## Table of effective hole mass, formation energy and effective electron mass for crystals of space group Cm that contain sulfur

9 crystals of space group Cm that contain sulfur with their effective hole mass, formation energy and effective electron mass, calculated with PBE+D3(BJ) in VASP 6.6.1. Some of these crystals exist only on paper, and calculations of this kind cannot tell whether they can be made.

```
crystal,hole mass (mₑ),formation energy (eV/atom),electron mass (mₑ)
Sn5Se7S3,0.73,-0.41,0.290
W3MoS6O2,0.71,-1.14,0.904
Al4Te2SeS,0.39,-0.51,0.343
BiSb3S6,0.35,-0.37,0.207
As2Se2S,0.34,-0.15,0.160
In6Te3Se2S,0.26,-0.37,0.157
Ga6Se5S,0.23,-0.58,0.119
Ga8Se7S,0.22,-0.58,0.119
Ga8Te3Se3S2,0.22,-0.47,0.133
```

Here, knowing formation energy says little about effective hole mass. As2Se2S has the highest formation energy (-0.15 eV/atom), and W3MoS6O2 has the lowest formation energy (-1.14 eV/atom).